### Data brief: density, shear modulus and density of states near the Fermi level of elemental crystals

Using SIESTA, AM05 calculations were carried out for 11 elemental crystals. The table holds their calculated density, shear modulus and density of states near the Fermi level.

```
crystal        density (g/cm³)  shear modulus (GPa)  DOS within 0.2 eV of the Fermi level (states/eV per atom)
Cr (bcc)                  7.75               141.59                                                      0.662
Mo (bcc)                 10.38               128.46                                                      0.606
Si (I4_1/amd)             3.12                52.46                                                      0.353
Ge (diamond)              5.11                49.88                                                      0.015
Hf (fcc)                 13.78                46.61                                                      1.398
Al (fcc)                  2.83                41.96                                                      0.381
Sc (fcc)                  3.14                24.47                                                      1.861
Sn (diamond)              5.53                22.84                                                      0.052
Sc (bcc)                  3.11                13.29                                                      2.495
Na (bcc)                  1.04                 4.51                                                      0.434
Li (bcc)                  0.57                 4.15                                                      0.477
```

Across the table, the shear modulus ranged from 4.15 GPa for Li to 141.59 GPa for Cr. The shear modulus mostly rose with the density across the table. Sn and Si went against this tendency. Sn had the higher density (5.53 g/cm³ against 3.12 g/cm³), yet its shear modulus (22.84 GPa) was lower than that of Si (52.46 GPa).